# Results for crystals of 5 elements: density, mean nearest-neighbour distance and formation energy

The values of density, mean nearest-neighbour distance and formation energy shown here for 16 crystals of 5 elements were obtained from calculations with LDA, run in CP2K.

| crystal | structure | density (g/cm³) | mean nearest-neighbour distance (Å) | formation energy (eV/atom) |
|---|---|---|---|---|
| TiZnCdSnO6 | R3 | 6.511 | 1.9653 | −2.1154 |
| ZrSi2GeN4O2 | P1 | 3.871 | 1.7172 | −1.7075 |
| Mg2ZnAl2Si3N8 | Pm | 3.671 | 1.7983 | −1.3382 |
| CsRbAgBiBr6 | P4mm | 4.887 | 2.9342 | −1.3310 |
| Zn2AlAgS3O | Cm | 4.553 | 2.0744 | −1.0937 |
| ScAl6Ga3In2P12 | P1 | 3.340 | 2.3622 | −0.5084 |
| YAl2Ga2InAs6 | Cm | 4.760 | 2.4693 | −0.3996 |
| AlGa2In2AsP4 | Cm | 4.462 | 2.3922 | −0.3524 |
| ScAlGa4In2As8 | Pm | 5.063 | 2.4647 | −0.3378 |
| Al3Ga3Sb2As3P | P31m | 4.635 | 2.4298 | −0.3339 |
| ZnAlGaSiAs4 | I-4 | 4.716 | 2.3830 | −0.2901 |
| GeSnSb4Te2S6 | Cm | 5.443 | 2.6766 | −0.2771 |
| Ge2Sn2TeSe3S4 | P3m1 | 5.525 | 2.5751 | −0.2476 |
| GeSnSb4Te4S4 | Cm | 5.814 | 2.6881 | −0.1908 |
| Al2Ga2GeSb2Te | C2 | 4.910 | 2.5085 | −0.1764 |
| Ge2Bi2Te3SeS | Cm | 6.829 | 2.6961 | −0.1219 |

On the whole, mean nearest-neighbour distance and formation energy rise together in this table: where the mean nearest-neighbour distance is larger, the formation energy is mostly higher too. The tendency does not hold for CsRbAgBiBr6 and ZnAlGaSiAs4. Although the mean nearest-neighbour distance of CsRbAgBiBr6 is larger (2.9342 Å compared with 2.3830 Å), its formation energy of −1.3310 eV/atom is lower than the −0.2901 eV/atom of ZnAlGaSiAs4. The highest formation energy in the table belongs to Ge2Bi2Te3SeS (−0.1219 eV/atom), the lowest to TiZnCdSnO6 (−2.1154 eV/atom). Averaged over the 3 crystals that contain oxygen, the formation energy is −1.6389 eV/atom, while the remaining crystals average −0.4542 eV/atom. Not every crystal in this set has necessarily been made, and some exist only on paper. Calculations of this kind cannot settle whether they can be.